Calculations with SevenNet-l3i5 in SevenNet 0.13.0 give the outward shift of the neighbours and maximum shift of a host atom for the 10 point defects in crystals that contain zinc in the table below.

```
crystal,crystal structure,defect,mean outward shift of neighbours (Å),max. shift of a host atom (Å)
CdZnS2,P3m1,"S vacancy (next to 3 Cd and 1 Zn), cell of 35 atoms",-0.29,0.6
ZnS,P6_3mc,"S vacancy (site 1 of 2), cell of 31 atoms",-0.25,0.6
ZnSnSbAs,R3m,"As-on-Sn antisite, cell of 28 atoms",-0.11,0.1
Mg2ZnO3,I4/mmm,"Mg-on-Zn antisite, +0.75% biaxial strain in the (001) plane, cell of 30 atoms",-0.03,0.0
Mg6ZnCrO8,P4/mmm,"O vacancy (next to 2 Cr and 4 Mg), cell of 31 atoms",-0.03,0.2
ZnCd2Te3,P3m1,"Te vacancy (next to 4 Cd), cell of 23 atoms",-0.01,1.3
Ti2ZnPd,P4/mmm,"Pd-on-Zn antisite, +2% biaxial strain in the (001) plane, cell of 32 atoms",0.01,0.1
Zn3Cd3TeS5,P3m1,"S vacancy (site 1 of 5), cell of 35 atoms",0.11,0.8
MgZnCdO3,P-3m1,"Cd-on-Mg antisite, cell of 48 atoms",0.12,0.1
MgZn2Cd3O6,P3m1,"Cd-on-Mg antisite, cell of 48 atoms",0.17,0.2
```

Knowing the outward shift of the neighbours of a crystal in this table tells us little about its maximum shift of a host atom.